Below are 10 crystals that contain tantalum with their volume per atom and formation energy, all calculated with r2SCAN using GPAW.

| crystal | structure | volume per atom (Å³) | formation energy (eV/atom) |
|---|---|---|---|
| Ta3Rh | Cu3Au type | 17.2 | -0.06 |
| Ta2CuRu | P4/mmm | 15.4 | -0.07 |
| ZrHfTa2Si4 | Pmm2 | 16.9 | -0.39 |
| Ta2WMoCN | Pm | 13.0 | -0.48 |
| TiTaRu2 | P4/mmm | 15.1 | -0.60 |
| TaNb3B4 | Pm-3m | 12.2 | -0.69 |
| TiTaNbC3 | Pm | 10.9 | -0.87 |
| HfTaC2 | C2/m | 11.8 | -0.96 |
| Ta3Nb3AsP5 | Cm | 16.1 | -1.01 |
| TaNbN2 | Pmmn | 10.7 | -1.07 |

Where the formation energy is higher, the volume per atom tends to be larger as well. The tendency does not hold for Ta2WMoCN against Ta3Nb3AsP5. With a formation energy of -0.48 eV/atom against -1.01 eV/atom, Ta2WMoCN still has a volume per atom of 13.0 Å³, which is smaller than the 16.1 Å³ of Ta3Nb3AsP5. Ta3Rh has the highest formation energy in the table, -0.06 eV/atom. TaNbN2 has the lowest formation energy, -1.07 eV/atom.